# Elastic constant C13 and lattice parameter c for a set of crystals of space group I4/mcm

Values of elastic constant C13 and lattice parameter c for 8 crystals of space group I4/mcm are given below. They were calculated with VASP 6.6.1 at the r2SCAN level.

| crystal | C13 (GPa) | c (Å) |
|---|---|---|
| InTlTe2 | 12.9 | 7.281 |
| InTlSe2 | 14.9 | 6.904 |
| InTlS2 | 15.6 | 6.699 |
| RuSn2 | 86.3 | 5.771 |
| RuGe2 | 104.0 | 5.542 |
| Hf2Co | 76.8 | 5.505 |
| Ta2Co | 150.6 | 4.968 |
| Al2Cu | 68.7 | 4.813 |

Of all crystals listed, Ta2Co has the highest elastic constant C13 (150.6 GPa) and InTlTe2 the lowest (12.9 GPa). A larger lattice parameter c tends to go with a lower elastic constant C13. This is a tendency, not a strict rule. Compare RuGe2 with Al2Cu. The lattice parameter c is 5.542 Å for RuGe2 and 4.813 Å for Al2Cu. The elastic constant C13 is 104.0 GPa for RuGe2 and 68.7 GPa for Al2Cu, so RuGe2 has the higher elastic constant C13 despite its larger lattice parameter c. The elastic constant C13 drops at each step down the group in the series InTlS2 15.6 GPa, InTlSe2 14.9 GPa, InTlTe2 12.9 GPa.